This data set contains 11 zirconium vacancies. For each, SevenNet with SevenNet-0 provides the calculated maximum shift of a host atom and outward shift of the neighbours.

\begin{tabular}{lrrrr}
\hline
crystal & crystal structure & defect & max. shift of a host atom (Å) & mean outward shift of neighbours (Å) \\
\hline
ZrTiNO & R3m & Zr vacancy, cell of 27 atoms & 0.16 & 0.042 \\
ZrO2 & P4\_2/nmc & Zr vacancy, −1.2\% biaxial strain in the (001) plane, cell of 23 atoms & 0.18 & 0.162 \\
ZrAlB4 & Pmmm & Zr vacancy, cell of 23 atoms & 0.19 & -0.029 \\
ZrTi3O8 & Cm & Zr vacancy, cell of 47 atoms & 1.23 & 0.205 \\
Zr2TiSe6 & – & Zr vacancy, sheet, cell of 35 atoms & 0.26 & -0.065 \\
ZrGa3 & I4/mmm & Zr vacancy, cell of 31 atoms & 0.14 & -0.083 \\
ZrN & NiAs type & Zr vacancy, cell of 35 atoms & 0.14 & 0.125 \\
ZrTi2N3 & P-3m1 & Zr vacancy, cell of 23 atoms & 0.09 & 0.035 \\
Sr2ZrHfO6 & Pmna & Zr vacancy, cell of 39 atoms & 0.32 & 0.037 \\
BaZrO3 & cubic perovskite & Zr vacancy, cell of 39 atoms & 0.17 & 0.070 \\
ZrTiSi4 & Amm2 & Zr vacancy, cell of 29 atoms & 0.27 & -0.104 \\
\hline
\end{tabular}

The maximum shift of a host atom ranges from 0.09 Å for the Zr vacancy in ZrTi2N3 to 1.23 Å for the Zr vacancy in ZrTi3O8. Knowing the outward shift of the neighbours of a crystal here tells little about its maximum shift of a host atom.